# Mean nearest-neighbour distance and density of crystals that contain molybdenum

For 13 crystals that contain molybdenum, the mean nearest-neighbour distance and density were calculated with PBE in GPAW 26.7.0 and are given in the table. The mean atomic mass is not a calculated result but follows from the formula.

```
crystal	structure	mean atomic mass (u)	mean nearest-neighbour distance (Å)	density (g/cm³)
WMo3	P4/mmm	117.9	2.739	12.4
W2MoGe6	C222	99.9	2.664	10.8
Ru11Mo	Pmm2	100.6	2.656	12.0
Hf3W2MoN6	P3	90.3	2.098	12.8
MoC	NiAs type	54.0	2.205	8.6
WMoB4	P-6m2	53.8	1.940	9.7
Co3Ni3WMo	P-6m2	79.1	2.518	11.2
Ta2MoSi6	C222	69.6	2.567	8.1
AgMo5	P2/m	97.9	2.696	10.1
FeNiPtMo	P4mm	101.4	2.605	12.4
VMoS5	I4mm	43.9	2.219	2.4
WMo2Si6	C222	60.5	2.571	7.4
HfMo2SnS8	C2/m	62.1	2.454	4.7
```

A tendency is seen for the mean atomic mass to be higher in crystals whose density is higher. An exception is Hf3W2MoN6: its density is higher than that of Ru11Mo (12.8 g/cm³ against 12.0 g/cm³), yet its mean atomic mass is lower (90.3 u against 100.6 u).

The atoms of Ru11Mo occupy more volume than those of Hf3W2MoN6 (13.879 Å³ against 11.700 Å³). This is why Ru11Mo is the less dense crystal, even though its atoms are heavier. The highest density in the table is found for Hf3W2MoN6 (12.8 g/cm³), the lowest for VMoS5 (2.4 g/cm³).

Volumes from PBE are usually slightly larger than measured ones, and densities are correspondingly slightly too low.